Computed density and lattice parameter a for crystals of space group Pmmm that contain molybdenum

The table reports density and lattice parameter a for 8 crystals of space group Pmmm that contain molybdenum. These values were not measured but calculated, with PBEsol in Quantum ESPRESSO 7.5. Unlike the other quantities, the mean atomic mass was not calculated but derived from the formula.

```
crystal	density (g/cm³)	mean atomic mass (u)	a (Å)
TiAl2Mo	5.387	49.4	2.7234
AlIrWMo	14.149	124.7	3.1156
ZrTi2MoSi4	5.470	49.4	3.5722
Ti2VMoSi4	5.342	44.4	3.4088
TaNbAl12Mo2	5.391	49.3	3.7915
TaNbMo2	11.878	116.4	3.1942
Ta3Mo5	13.227	127.8	3.1809
PtIrWMo	18.764	166.8	3.8371
```

When the crystals are compared by density, no consistent pattern in the lattice parameter a emerges.